The table that follows reports the formation energy, shear modulus, elastic constant C13 and bulk modulus of 17 crystals of space group P3m1, each calculated with PET-OMat-S+D3(BJ) in UPET.

| crystal | formation energy (eV/atom) | shear modulus (GPa) | C13 (GPa) | bulk modulus (GPa) |
|---|---|---|---|---|
| Si3PbC4 | 0.334 | 123.50 | 62.58 | 170 |
| Ga4In4Sb4As3P | −0.132 | 26.03 | 24.57 | 52 |
| Al3SbAs2 | −0.259 | 35.04 | 35.38 | 65 |
| Ga4Te3S | −0.365 | 16.29 | 7.77 | 25 |
| Al2Ga4As3P3 | −0.382 | 42.68 | 33.52 | 74 |
| Zn2PBr | −0.419 | 12.04 | 8.39 | 34 |
| Zn3Te2Se | −0.456 | 22.58 | 30.14 | 52 |
| Sn3SeS5 | −0.512 | 18.77 | 18.69 | 37 |
| MgGeN2 | −0.536 | 72.94 | 57.72 | 133 |
| ZnSnS3 | −0.548 | 16.19 | 5.69 | 24 |
| CdZnS2 | −0.747 | 21.56 | 46.48 | 65 |
| MgZnSe2 | −0.924 | 19.25 | 36.68 | 55 |
| LuY2Ni3Sb3 | −0.935 | 70.12 | 65.68 | 106 |
| ZrVSnS6 | −0.987 | 24.63 | 13.31 | 40 |
| MgZn2SeS2 | −0.994 | 23.88 | 40.74 | 65 |
| ZrHf2Se5S | −1.397 | 28.41 | 12.63 | 41 |
| HfTiS4 | −1.528 | 23.78 | 12.65 | 41 |

The values of the formation energy span from −1.528 eV/atom, found for HfTiS4, to 0.334 eV/atom, found for Si3PbC4. Within this table, the bulk modulus and the formation energy show no clear relation to each other.